For 12 films with (110) faces we calculated the surface energy and density of states near the Fermi level with PBEsol, using Quantum ESPRESSO, and collected the results in the table below.

```
crystal,crystal structure,film,surface energy (J/m²),DOS within 0.2 eV of the Fermi level (states/eV per atom)
Au(110),fcc,17.3 Å,1.263,0.28
NbSb2(110),C2/m,10.0 Å,1.268,0.48
CuAu(110),P4/mmm,16.0 Å,1.444,0.28
Al2CuRh(110),P4/mmm,6.3 Å,1.610,0.44
ZrNbCN(110),P4/mmm,6.7 Å,1.696,0.42
MgRh(110),CsCl type,8.7 Å,1.728,0.91
InN(110),rock salt,4.9 Å,1.796,0.36
ZrRu(110),CsCl type,6.9 Å,2.391,0.82
AlRu(110),CsCl type,16.8 Å,2.571,0.88
V(110),bcc,4.2 Å,2.732,1.73
W(110),bcc,4.5 Å,3.453,1.01
WMo(110),Cmme,6.4 Å,3.666,1.04
```

Across the table, a higher surface energy tends to go with a higher density of states near the Fermi level. Compare InN(110) with NbSb2(110). Although InN(110) has the higher surface energy (1.796 J/m², against 1.268 J/m²), its density of states near the Fermi level of 0.36 states/eV per atom is lower than the 0.48 states/eV per atom of NbSb2(110).